### Calculated maximum zone-centre phonon frequency without LO shift, mean nearest-neighbour distance, minimum optical phonon frequency and band gap for crystals that contain sulfur

This table contains 10 crystals that contain sulfur with their maximum zone-centre phonon frequency without LO shift, mean nearest-neighbour distance, minimum optical phonon frequency and band gap, calculated with HSE06 in the unnamed plane-wave code.

<table>
<tr><th>crystal</th><th>structure</th><th>max. phonon at Γ, no LO shift (cm⁻¹)</th><th>mean nearest-neighbour distance (Å)</th><th>min. optical phonon at Γ (cm⁻¹)</th><th>band gap (eV)</th></tr>
<tr><td>MgPb2S3</td><td>P-3m1</td><td>287.1</td><td>2.819</td><td>46</td><td>0.95</td></tr>
<tr><td>LaLuS3</td><td>Pnma</td><td>347.6</td><td>2.689</td><td>33</td><td>3.38</td></tr>
<tr><td>LiGaSeS</td><td>I2_12_12_1</td><td>354.6</td><td>2.363</td><td>92</td><td>3.66</td></tr>
<tr><td>HfS2</td><td>Pca2_1</td><td>384.7</td><td>2.530</td><td>72</td><td>1.99</td></tr>
<tr><td>TaS</td><td>NiAs type</td><td>393.4</td><td>2.504</td><td>106</td><td>0.00</td></tr>
<tr><td>VS</td><td>NiAs type</td><td>407.0</td><td>2.358</td><td>180</td><td>0.00</td></tr>
<tr><td>Al2Au2SeS3</td><td>C2</td><td>435.9</td><td>2.315</td><td>-30</td><td>2.49</td></tr>
<tr><td>AlWS4</td><td>C2/m</td><td>477.9</td><td>2.312</td><td>83</td><td>0.56</td></tr>
<tr><td>GeSeS</td><td>P4/mbm</td><td>501.0</td><td>2.443</td><td>-108</td><td>0.00</td></tr>
<tr><td>WMoS6</td><td>P4/n</td><td>587.5</td><td>2.137</td><td>11</td><td>1.89</td></tr>
</table>

Maximum zone-centre phonon frequency without LO shift and mean nearest-neighbour distance tend to move in opposite directions across the table. The tendency does not hold for TaS compared with LiGaSeS. Although TaS has the higher maximum zone-centre phonon frequency without LO shift (393.4 cm⁻¹, against 354.6 cm⁻¹ for LiGaSeS), its mean nearest-neighbour distance of 2.504 Å is larger than the 2.363 Å of LiGaSeS.

Where the phonon table shows a negative frequency, the frequency is imaginary, and the structure is not stable in this form.